# The minimum optical phonon frequency and shear modulus of crystals that contain fluorine

For 10 crystals that contain fluorine, the minimum optical phonon frequency and shear modulus given below were calculated with rVV10 using the unnamed code. The column for mean atomic mass reflects only the formula of each crystal, not any calculated property.

```
crystal           structure  mean atomic mass (u)  min. optical phonon at Γ (cm⁻¹)  shear modulus (GPa)
CuH12C4N20F2           P4nc                    11                            46.30                 17.2
PH2C8OF3                P-1                    13                            34.33                  6.2
PH2SeC8F3               P-1                    18                            30.65                  7.5
La2SeCl2F2             R-3m                    67                            54.69                 23.0
HgH4C3NF2               P-1                    27                            39.99                  8.8
TeH2C10O2F4             P-1                    19                            38.80                  5.2
SnAs2H22C16Br6F2        P-1                    20                            27.00                  3.9
GeSnF4                 P2_1                    45                            57.91                 11.7
SiH22C16Br6N2F2         P-1                    16                            23.18                  4.3
C4S3F4                  P-1                    20                            36.27                  4.2
```

A higher minimum optical phonon frequency tends to go with a higher shear modulus, although not in every case. Take TeH2C10O2F4 and PH2SeC8F3. The minimum optical phonon frequency of TeH2C10O2F4 is higher, 38.80 cm⁻¹ against 30.65 cm⁻¹, but its shear modulus, 5.2 GPa, is lower than that of PH2SeC8F3, 7.5 GPa. Among the crystals listed, La2SeCl2F2 has the highest shear modulus, at 23.0 GPa, and SnAs2H22C16Br6F2 the lowest shear modulus, at 3.9 GPa.